## Calculated densities of states near the Fermi level of crystals of space group I4/mmm

Calculated values of densities of states near the Fermi level follow for 8 crystals of space group I4/mmm. Method: HSE06. Program: the unnamed code. Crystal structures were relaxed with r2SCAN before these calculations. The mean atomic mass comes from the formula, not from the calculations.

| crystal | mean atomic mass (u) | DOS within 0.2 eV of the Fermi level (states/eV per atom) |
|---|---|---|
| BaMg2Ge2 | 66.24 | 0.17 |
| Ag8Au | 117.77 | 0.22 |
| ZrCo2Si2 | 53.05 | 0.29 |
| NbW8 | 173.74 | 0.32 |
| Zn3Ru | 74.30 | 0.32 |
| ZrTi3N4 | 36.36 | 0.34 |
| BaRh2As2 | 98.60 | 0.44 |
| V4Pd5 | 81.76 | 0.72 |

In this set, the mean atomic mass does not follow the density of states near the Fermi level in any clear way. V4Pd5 has the highest density of states near the Fermi level in the table, at 0.72 states/eV per atom, and BaMg2Ge2 the lowest, at 0.17 states/eV per atom.